### Computed surface energy and mean nearest-neighbour distance for films that contain cobalt

We calculated the surface energy and mean nearest-neighbour distance of 8 films that contain cobalt. The calculations used PET-OMat-S and were run in UPET 0.3.1.

| crystal | crystal structure | film | surface energy (J/m²) | mean nearest-neighbour distance (Å) |
|---|---|---|---|---|
| Co2B(101) | I4/mcm | 4.8 Å | 2.66 | 2.04 |
| FeCo3B2(110) | Fmm2 | 7.3 Å | 2.62 | 2.03 |
| CoRuSi2(100) | P2_1 | 9.1 Å | 2.40 | 2.32 |
| FeCo(010) | Cmmm | 6.0 Å | 2.31 | 2.42 |
| Al5CoNi2Rh2(100) | C2/m | 5.9 Å | 1.80 | 2.41 |
| TiCo(110) | CsCl type | 12.7 Å | 1.71 | 2.51 |
| AlCo(10-10) | R-3m | 6.2 Å | 1.52 | 2.42 |
| ZnCo(10-10) | P6/mmm | 15.5 Å | 1.25 | 2.45 |

As a tendency, the surface energy is lower in crystals whose mean nearest-neighbour distance is larger. Compare Co2B(101) with FeCo3B2(110). The mean nearest-neighbour distance is 2.04 Å for Co2B(101) and 2.03 Å for FeCo3B2(110). The surface energy is 2.66 J/m² for Co2B(101) and 2.62 J/m² for FeCo3B2(110), so it is higher for the crystal with the larger mean nearest-neighbour distance. The mean nearest-neighbour distance ranges from 2.03 Å for FeCo3B2(110) to 2.51 Å for TiCo(110).